### Calculated work function, density of states near the Fermi level and maximum atomic spin moment of films with (100) faces

For 6 films with (100) faces, the work function, density of states near the Fermi level and maximum atomic spin moment given here were calculated with PW91, using SIESTA 5.4.2. The crystal structures had been relaxed with PBEsol before these calculations were performed.

| crystal | crystal structure | film | work function (eV) | DOS within 0.2 eV of the Fermi level (states/eV per atom) | max. spin moment of an atom (μB) |
|---|---|---|---|---|---|
| Co6Pd(100) | C2/m | 11.7 Å | 4.1 | 1.153 | 2.03 |
| FeNi3(100) | Pmmn | 8.0 Å | 4.9 | 1.017 | 2.92 |
| KMnCoAs2(100) | I-4m2 | 3.8 Å | 4.1 | 0.489 | 3.55 |
| VO2(100) | P4_2/mnm | 6.8 Å | 5.7 | 0.375 | 1.46 |
| TiVO4(100) | P-42_1m | 4.6 Å | 5.1 | 0.334 | 0.88 |
| Sr2HfRuO6(100) | I4/m | 11.2 Å | 4.0 | 0.209 | 1.34 |

Among the crystals listed, KMnCoAs2(100) has the largest maximum atomic spin moment, at 3.55 μB, and TiVO4(100) the smallest, at 0.88 μB. Taken as a whole, the data suggest that a larger maximum atomic spin moment is usually accompanied by a higher density of states near the Fermi level.

KMnCoAs2(100) and Co6Pd(100) illustrate that the relation is not strict: KMnCoAs2(100) has the larger maximum atomic spin moment of the two (3.55 μB against 2.03 μB), yet the lower density of states near the Fermi level (0.489 states/eV per atom against 1.153 states/eV per atom). Separating the 3 crystals that contain oxygen from the others gives mean maximum atomic spin moment values of 1.23 μB and 2.83 μB respectively.